**Calculated density and volume per atom of crystals that contain tellurium**

Using GPAW 26.7.0 with PBE, the density and volume per atom were calculated for 7 crystals that contain tellurium, and the results are gathered in the table. The mean atomic mass in the table requires no calculation, since it follows from the formula.

```
crystal          structure  mean atomic mass (u)  density (g/cm³)  volume per atom (Å³)
Zn2TeSe             Pmc2_1                 84.33              5.3                  26.3
GeSnSb2Te2Se3           Cm                103.00              5.7                  30.1
GeBiSbTe4             P2/m                130.54              7.0                  31.2
Hg2TeS                 R3m                140.21              7.3                  31.8
KNa2Te3              P-62m                 77.98              3.6                  36.2
K3GaTe3             P2_1/c                 81.40              3.4                  40.1
PbTe           zinc blende                167.40              5.7                  49.0
```

The density spans from 3.4 g/cm³ for K3GaTe3 up to 7.3 g/cm³ for Hg2TeS. Looking down the table, the crystals with a higher mean atomic mass mostly show a higher density as well. Not every crystal follows this pattern. Compare PbTe and GeBiSbTe4, whose mean atomic mass values are 167.40 u and 130.54 u, respectively. Although the mean atomic mass of PbTe is higher, its density (5.7 g/cm³) is lower than that of GeBiSbTe4 (7.0 g/cm³). PbTe is the less dense of the two even though its atoms are heavier. The reason is that they take up more room, with a volume per atom of 49.0 Å³ against 31.2 Å³ for GeBiSbTe4. Since density is mean atomic mass divided by volume per atom, the extra room more than offsets the heavier atoms.